I run PBEsol calculations in VASP 6.6.1 for 8 crystals of two elements, and the table shows the resulting density and volume per atom. The mean atomic mass is taken from the formula, not from the calculations.

| crystal | structure | mean atomic mass (u) | density (g/cm³) | volume per atom (Å³) |
|---|---|---|---|---|
| CuO | NiAs type | 39.8 | 7.15 | 9.2 |
| GeS | zinc blende | 52.3 | 3.23 | 26.9 |
| CdSe | I-4m2 | 95.7 | 5.61 | 28.3 |
| SrO | wurtzite | 51.8 | 4.29 | 20.1 |
| CsRb3 | Cu3Au type | 97.3 | 1.76 | 92.0 |
| ZnO | Cmmm | 40.7 | 5.66 | 11.9 |
| MoS2 | C2/m | 53.4 | 5.04 | 17.6 |
| TiO | zinc blende | 31.9 | 4.40 | 12.0 |

The density ranges from 1.76 g/cm³ for CsRb3 up to 7.15 g/cm³ for CuO. Crystals with a higher density mostly have a smaller volume per atom, though not without exception. CdSe and SrO go against this: CdSe has the higher density (5.61 g/cm³ against 4.29 g/cm³), yet its volume per atom is larger, 28.3 Å³ against 20.1 Å³. CdSe has the larger volume per atom, yet it is denser than SrO. The reason is that its atoms are heavier on average, 95.7 u against 51.8 u, and density is the mean atomic mass divided by the volume per atom. Averaged over the crystals that contain oxygen, 4 in all, the density is 5.38 g/cm³. For the rest it is 3.91 g/cm³.